# Outward shift of the neighbours, gap between filled and empty levels, defect formation energy and maximum shift of a host atom calculated for point defects in crystals that contain molybdenum

All values of outward shift of the neighbours, gap between filled and empty levels, defect formation energy and maximum shift of a host atom in this table come from r2SCAN+rVV10 calculations performed with the unnamed plane-wave code on 11 point defects in crystals that contain molybdenum.

```
crystal      crystal structure                                                                 defect  mean outward shift of neighbours (Å)  gap between filled and empty levels (eV)  defect formation energy (eV)  max. shift of a host atom (Å)
WMo2Te4Se2               P-6m2                                     Mo-on-W antisite, cell of 36 atoms                                   0.0                                      0.58                        -0.479                          0.009
WMo3Te7Se                 P3m1                       W-on-Mo antisite (site 3 of 3), cell of 36 atoms                                   0.0                                      0.48                         0.545                          0.010
WMoSe2S2                  P3m1                       S-on-Se antisite (site 3 of 4), cell of 36 atoms                                   0.0                                      0.57                        -0.615                          0.034
Mo4Te5S3                    Cm                             Te vacancy (site 2 of 5), cell of 23 atoms                                  -0.1                                      0.04                         2.805                          0.084
WMoTe3S                   P3m1                             Te vacancy (site 3 of 3), cell of 23 atoms                                  -0.1                                      0.00                         2.900                          0.102
W3MoTe4Se4                  Pm                             Te vacancy (site 1 of 4), cell of 23 atoms                                  -0.1                                      0.00                         2.876                          0.131
WMoTe2Se2                 P3m1                      Se-on-W antisite (next to 6 Se), cell of 48 atoms                                   0.1                                      0.14                         4.182                          0.167
Ba3SrMo4O16                 P1                             O vacancy (site 2 of 16), cell of 23 atoms                                   0.1                                      1.57                         5.348                          0.269
WMoTe2S2                 P-6m2  W vacancy, −1.6% biaxial strain in the (0001) plane, cell of 23 atoms                                  -0.1                                      0.00                         2.216                          0.296
MoTe2                      R3m                                           Mo vacancy, cell of 35 atoms                                  -0.2                                      0.06                         3.757                          0.298
Mo4Te7Se                    Cm                             Mo vacancy (site 4 of 4), cell of 23 atoms                                   0.0                                      0.00                         3.485                          0.444
```

- Crystals with a larger maximum shift of a host atom tend to have a higher defect formation energy as well.
- This does not hold for the W vacancy in WMoTe2S2 compared with the Te vacancy in WMoTe3S. With a larger maximum shift of a host atom, 0.296 Å versus 0.102 Å, the W vacancy in WMoTe2S2 nonetheless has a lower defect formation energy, 2.216 eV versus 2.900 eV.
- At the upper end of the range of defect formation energy lies the O vacancy in Ba3SrMo4O16 with 5.348 eV, and at the lower end the S-on-Se antisite in WMoSe2S2 with -0.615 eV.

The defects are neutral, and their energies refer to atoms exchanged with the pure elements.